For 9 crystals that contain tellurium, the density and volume per atom were calculated with PBEsol, using VASP, and the results are collected in the following table. The column of mean atomic mass is obtained from the formula of each crystal rather than from the calculations.

```
crystal,structure,density (g/cm³),volume per atom (Å³),mean atomic mass (u)
Sc2TeSe2,I-4m2,4.45,28.0,75.09
Sn4TeSeS6,R3m,4.89,24.7,72.81
MgZn3Te4,P-43m,5.18,29.3,91.36
Al2HgTe4,P-42m,5.72,31.7,109.28
Zn2GaIn3Te8,C2,5.81,31.9,111.84
ZnCu2GeTe4,I-4,6.05,26.6,96.94
CdNiTe2,Cm,6.48,27.3,106.58
Cd3TeSe2,Immm,7.18,24.0,103.80
Hg4Te3Se,I-42m,7.92,33.1,158.02
```

A higher density is, for the most part, accompanied by a higher mean atomic mass. Cd3TeSe2 departs from this tendency. Its density is higher than that of Zn2GaIn3Te8 (7.18 g/cm³ against 5.81 g/cm³), yet its mean atomic mass is lower (103.80 u against 111.84 u).

Although the atoms of Zn2GaIn3Te8 are heavier, it is the less dense of the two, because they occupy more room: 31.9 Å³ per atom against 24.0 Å³ for Cd3TeSe2. Since density is the mean atomic mass divided by the volume per atom, this accounts for the difference entirely. Hg4Te3Se stands at the upper end of the range, with a density of 7.92 g/cm³, and Sc2TeSe2 at the lower end, with 4.45 g/cm³.